Here we compare 7 crystals of space group Cm in terms of their net spin moment per atom and formation energy. The values were computed with PBE+U, using VASP.

| crystal | net moment per atom (μB) | formation energy (eV/atom) |
|---|---|---|
| TiCo4GeO8 | 0.9 | −1.97 |
| SrLa2Co2O7 | 0.5 | −2.68 |
| Na6Ni5Ag2O10 | 0.3 | −1.13 |
| Ca3Ni2O5 | 0.3 | −2.29 |
| Nb2CrO7 | 0.2 | −2.69 |
| K3Ti7MnO17 | 0.1 | −3.18 |
| Ti2Nb6VO21 | 0.0 | −3.07 |

Of the crystals in the table, Na6Ni5Ag2O10 has the highest formation energy, at −1.13 eV/atom, and K3Ti7MnO17 the lowest, at −3.18 eV/atom. There is a general tendency for the net spin moment per atom to be larger where the formation energy is higher. A counterexample is provided by Na6Ni5Ag2O10 and SrLa2Co2O7. With a formation energy of −1.13 eV/atom, Na6Ni5Ag2O10 lies above SrLa2Co2O7 at −2.68 eV/atom, but its net spin moment per atom, at 0.3 μB, is smaller than the 0.5 μB found for SrLa2Co2O7.